## Estimated Vickers hardness and bulk modulus across crystals that contain nitrogen

I ran 12 crystals that contain nitrogen through UPET at the PET-OMAD-S+D3(BJ) level. The table gives their estimated Vickers hardness and bulk modulus. One caveat: some of these crystals exist only on paper. Whether all of them can be made is not shown by these calculations.

```
crystal       structure  estimated Vickers hardness (GPa)  bulk modulus (GPa)
Al2Ga4PN5            C2                             12.64              164.95
AlGa5N6              Cm                             15.57              192.56
Si3Ge2SnN8           Pm                             10.94              148.21
SiGe5N8            R-3m                             29.08              256.08
SiGe4SnN8            Pm                             10.72              142.89
AlIn3N4            Pmm2                              9.13              152.75
Al3AsPN            P3m1                              5.62               97.81
Sn3N4             I-43d                              3.82               77.78
SiGe5N8             I-4                             15.42              204.04
AlN         zinc blende                             17.43              201.28
Al4GaInN6            Cm                             14.22              187.53
AlGaInN3           P2_1                             13.02              175.17
```

The highest estimated Vickers hardness in the table belongs to SiGe5N8 (R-3m) (29.08 GPa). The lowest belongs to Sn3N4 (3.82 GPa). If you sort by bulk modulus, the estimated Vickers hardness mostly rises along with it. A higher bulk modulus tends to mean a higher estimated Vickers hardness. It doesn't hold for every pair. AlIn3N4 has a bulk modulus of 152.75 GPa and Si3Ge2SnN8 one of 148.21 GPa. Still, the estimated Vickers hardness of AlIn3N4 (9.13 GPa) is lower than that of Si3Ge2SnN8 (10.94 GPa). The mean estimated Vickers hardness is 8.49 GPa for the 3 crystals that contain tin. For all others it is 14.68 GPa.